**Bulk modulus and elastic constant C44 for a set of crystals that contain carbon**

Calculations with r2SCAN in VASP give the bulk modulus and elastic constant C44 for each of the 8 crystals that contain carbon in the table.

| crystal | structure | bulk modulus (GPa) | C44 (GPa) |
|---|---|---|---|
| Nb4CN3 | Pm-3m | 322.5 | 118.3 |
| ZrNbCN | P4/mmm | 282.4 | 148.4 |
| Ta2C | CdI2 type | 271.6 | 137.2 |
| Zr3VC4 | Pm-3m | 237.6 | 168.6 |
| SiC | P3m1 | 215.3 | 134.8 |
| ZrSiCN | P4/mmm | 211.5 | 104.7 |
| Zr2BC | P4/mmm | 193.2 | 109.5 |
| CaCN2 | R-3m | 76.5 | 6.5 |

On the whole, the bulk modulus and the elastic constant C44 rise together: where the bulk modulus is higher, the elastic constant C44 is mostly higher too. Compare Nb4CN3 with Zr3VC4: the bulk modulus is higher for Nb4CN3 (322.5 GPa) than for Zr3VC4 (237.6 GPa), while the elastic constant C44 of Nb4CN3 (118.3 GPa) is lower than that of Zr3VC4 (168.6 GPa). This is an exception to the tendency. With 322.5 GPa, the bulk modulus of Nb4CN3 is the highest in the table. The bulk modulus of CaCN2, 76.5 GPa, is the lowest.